**Calculated Sommerfeld coefficient and quasiparticle mass enhancement of crystals of space group Fmmm**

We report the Sommerfeld coefficient and quasiparticle mass enhancement of 10 crystals of space group Fmmm, calculated at the PBEsol+DMFT level with w2dynamics. All structures had been relaxed with r2SCAN before these calculations. The calculations assume a paramagnet at 600 K.

```
crystal    Sommerfeld coefficient γ (mJ/(K²·mol of atoms))  mass enhancement
W2MoSi6                                               0.17              1.02
NbW2Si6                                               0.65              1.03
VW2Si6                                                0.83              1.13
TaNbSi                                                1.29              1.05
In3Ru2Pb                                              1.41              1.12
HfMoSi                                                1.56              1.08
ZrMoSi                                                1.67              1.09
TaMoSi                                                2.26              1.07
InRu2Pb3                                              2.55              1.18
Al2Ni3Pt3                                             4.48              1.73
```

At the two ends of the quasiparticle mass enhancement range sit Al2Ni3Pt3, with 1.73, and W2MoSi6, with 1.02. Crystals with a larger quasiparticle mass enhancement tend to have a larger Sommerfeld coefficient as well. VW2Si6 and TaMoSi go against this trend: VW2Si6 has the larger quasiparticle mass enhancement of the two (1.13 against 1.07), yet its Sommerfeld coefficient is smaller (0.83 mJ/(K²·mol of atoms) against 2.26 mJ/(K²·mol of atoms)).